## Computed lattice parameter a, shear modulus and maximum zone-centre phonon frequency without LO shift for crystals of space group Pmn2_1 that contain silicon

Below are the lattice parameter a, shear modulus and maximum zone-centre phonon frequency without LO shift for 7 crystals of space group Pmn2_1 that contain silicon. I computed every value with PET-OMAD-S in UPET.

<table>
<tr><th>crystal</th><th>a (Å)</th><th>shear modulus (GPa)</th><th>max. phonon at Γ, no LO shift (cm⁻¹)</th></tr>
<tr><td>ScVSi2</td><td>3.616</td><td>84.4</td><td>437.5</td></tr>
<tr><td>Ru2SiGe</td><td>2.993</td><td>102.8</td><td>397.9</td></tr>
<tr><td>ZrHfSi2</td><td>3.760</td><td>88.4</td><td>396.3</td></tr>
<tr><td>Pt2SiGe</td><td>3.617</td><td>59.4</td><td>392.2</td></tr>
<tr><td>Pt2SiSn</td><td>3.565</td><td>52.1</td><td>376.6</td></tr>
<tr><td>ZrPtSi2</td><td>4.079</td><td>63.3</td><td>371.2</td></tr>
<tr><td>Sc2Ru2SiGe</td><td>4.160</td><td>46.8</td><td>367.3</td></tr>
</table>

The maximum zone-centre phonon frequency without LO shift and the lattice parameter a tend to move in opposite directions in this table, although a few rows break the pattern. One exception is ZrHfSi2: its maximum zone-centre phonon frequency without LO shift is higher than that of Pt2SiSn (396.3 cm⁻¹ against 376.6 cm⁻¹), yet its lattice parameter a is larger (3.760 Å against 3.565 Å).